### Table: density and volume per atom of crystals of space group C2

Calculations with PET-MAD-S 1.6 in UPET gave the density and volume per atom listed here. The table holds 8 crystals of space group C2.

```
crystal	density (g/cm³)	volume per atom (Å³)
Ti2GeO6	2.9	16.7
Li2In2SeS3	3.7	23.6
GeSeS	3.9	26.2
CaMgZn2Sn2Se8	4.4	28.7
Al2B3As5	4.5	17.0
Al8CoCu3	4.5	14.2
Sc6GaInN8	5.2	11.3
Zn6Te4SeS	5.4	25.9
```

Knowing the volume per atom of a crystal here does not help to guess its density. The density follows from two numbers: the mean atomic mass in u and the volume per atom in Å³. Divide the first by the second and multiply by 1.6605. This gives g/cm³. CaMgZn2Sn2Se8 has the largest volume per atom, at 28.7 Å³. Sc6GaInN8 has the smallest, at 11.3 Å³. Group the crystals. 4 of them contain selenium, with a mean volume per atom of 26.1 Å³. The others give a mean of 14.8 Å³.